For this table we took 10 crystals that contain oxygen and ran PBEsol+DMFT calculations in w2dynamics to get their Sommerfeld coefficient, maximum instantaneous d-shell moment and quasiparticle mass enhancement. All the crystal structures had been relaxed beforehand with PBEsol, and those were the structures the calculations used. DMFT describes the paramagnet at 600 K. The mean atomic mass column came from the formulas, not from the calculations.

| crystal | structure | mean atomic mass (u) | Sommerfeld coefficient γ (mJ/(K²·mol of atoms)) | max. instantaneous moment of a d shell (μB) | mass enhancement |
|---|---|---|---|---|---|
| Nd2CuO4 | I4/mmm | 59.43 | 0.433 | 0.764 | 1.69 |
| LaCuO3 | cubic perovskite | 50.09 | 0.658 | 0.941 | 1.29 |
| YCuO3 | cubic perovskite | 40.09 | 0.630 | 0.952 | 1.29 |
| LiCuIr2O6 | R3 | 55.09 | 1.999 | 1.006 | 1.02 |
| RuSbO3 | R3c | 54.17 | 1.456 | 1.348 | 1.26 |
| TiVO4 | I4_1md | 27.13 | 6.371 | 1.572 | 2.17 |
| BaRuO3 | cubic perovskite | 57.28 | 6.518 | 1.751 | 2.11 |
| SrMoO3 | I4/mcm | 46.31 | 1.225 | 1.751 | 1.46 |
| BaMoO3 | cubic perovskite | 56.26 | 1.455 | 1.775 | 1.49 |
| CaCo2O6 | P-31m | 28.22 | 9.583 | 1.987 | 2.78 |

- CaCo2O6 stood out with the largest maximum instantaneous d-shell moment of the set, 1.987 μB, and Nd2CuO4 with the smallest maximum instantaneous d-shell moment, 0.764 μB.
- There was a rough trend: a larger maximum instantaneous d-shell moment tended to come with a larger Sommerfeld coefficient.
- An exception we marked was SrMoO3. Its maximum instantaneous d-shell moment of 1.751 μB was larger than the 1.006 μB of LiCuIr2O6, but its Sommerfeld coefficient of 1.225 mJ/(K²·mol of atoms) came out smaller than the 1.999 mJ/(K²·mol of atoms) of LiCuIr2O6.
- The maximum instantaneous d-shell moment alone did not settle the Sommerfeld coefficient. BaRuO3 at 1.751 μB and BaMoO3 at 1.775 μB were close in maximum instantaneous d-shell moment, yet their Sommerfeld coefficients were 6.518 mJ/(K²·mol of atoms) and 1.455 mJ/(K²·mol of atoms).